Data set: point defects in crystals that contain tungsten and their distance to the site's neighbours and change in volume per atom

The table lists 11 point defects in crystals that contain tungsten together with their distance to the site's neighbours and change in volume per atom. All values were calculated with PBE+D3(BJ) in VASP.

```
crystal    crystal structure                                          defect  mean distance to neighbours (Å)  change in volume (%)
WSe2                P6_3/mmc  25% Br, +1% biaxial strain in the (0001) plane                             2.71                   3.0
WS2                 P6_3/mmc                                        12.5% Ga                             2.44                   1.7
NbWSe3S                 P3m1                                        8.33% Bi                             2.96                   1.0
NbWSeS3                 P3m1                                        16.7% As                             2.58                   0.2
W3MoTe8                 Pmm2                      Bi-doped, cell of 24 atoms                             2.86                  -0.4
TaNbW2Se8               Pmm2                      As-doped, cell of 24 atoms                             2.59                  -0.5
WMoS4                  P-6m2                                         11.1% V                             2.34                  -0.7
WMoTeSe3                P3m1                       V-doped, cell of 24 atoms                             2.49                  -0.8
W4Se3S5                 P3m1                       N-doped, cell of 36 atoms                             2.03                  -1.0
WSeS                   P-6m2                                           25% V                             2.41                  -1.0
WMo3Se5S3               P3m1                                         11.1% N                             2.02                  -1.1
```

The change in volume per atom ranges from -1.1 % for WMo3Se5S3 with 11.1% N to 3.0 % for WSe2 with 25% Br. So WSe2 with 25% Br has the largest value, and WMo3Se5S3 with 11.1% N has the smallest. The change in volume per atom and the distance to the site's neighbours go roughly hand in hand here. A larger change in volume per atom generally comes with a larger distance to the site's neighbours. An example against the trend is WS2 with 12.5% Ga compared with Bi-doped W3MoTe8. With 1.7 % against -0.4 %, WS2 with 12.5% Ga has the larger change in volume per atom. Its distance to the site's neighbours, however, is smaller: 2.44 Å against 2.86 Å. We find the same kind of exception for WSe2 with 25% Br and NbWSe3S with 8.33% Bi. Here WSe2 with 25% Br has the larger change in volume per atom, 3.0 % compared with 1.0 %. Its distance to the site's neighbours should then follow the tendency. Instead, the distance to the site's neighbours of WSe2 with 25% Br is smaller, at 2.71 Å compared with 2.96 Å for NbWSe3S with 8.33% Bi. Of the crystals in the table, 4 contain molybdenum. Their average change in volume per atom is -0.8 %. For the remaining crystals the average is 0.5 %.